Calculated minimum direct gap, electron affinity and ionisation energy are tabulated for 9 films with (11-20) faces. Calculations were done with PBE+D3 in SIESTA 5.4.2. Relaxation of the structures was done earlier, with PBE, a different method.

\begin{tabular}{lrrrrr}
\hline
crystal & crystal structure & film & minimum direct gap (eV) & electron affinity (eV) & ionisation energy (eV) \\
\hline
Na6BiSb(11-20) & P-6m2 & 5.4 Å & 0.639 & 1.892 & 2.53 \\
InGaZnO4(11-20) & R3m & 8.4 Å & 1.463 & 4.703 & 6.07 \\
NaLaSeO(11-20) & R3m & 12.0 Å & 1.928 & 1.845 & 3.77 \\
AlIn4As4P(11-20) & R3m & 4.3 Å & 1.939 & 3.414 & 5.23 \\
AlGaO3(11-20) & R3c & 9.9 Å & 2.096 & 4.933 & 7.03 \\
Al2AsP(11-20) & P3m1 & 5.9 Å & 1.397 & 4.340 & 5.45 \\
Cs3HBr2(11-20) & P-6m2 & 9.8 Å & 2.939 & 0.526 & 3.47 \\
AlInO3(11-20) & R3c & 10.4 Å & 1.724 & 4.830 & 6.55 \\
Al2InN3(11-20) & P3m1 & 6.5 Å & 1.280 & 3.985 & 5.26 \\
\hline
\end{tabular}

A larger electron affinity mostly goes with a higher ionisation energy here. The trend is not followed by Na6BiSb(11-20) and NaLaSeO(11-20). The electron affinity of Na6BiSb(11-20) is larger (1.892 eV, against 1.845 eV for NaLaSeO(11-20)), while the ionisation energy of Na6BiSb(11-20), at 2.53 eV, is lower than the 3.77 eV of NaLaSeO(11-20). The 5 crystals that contain aluminium have a mean ionisation energy of 5.90 eV, the others a mean of 3.96 eV.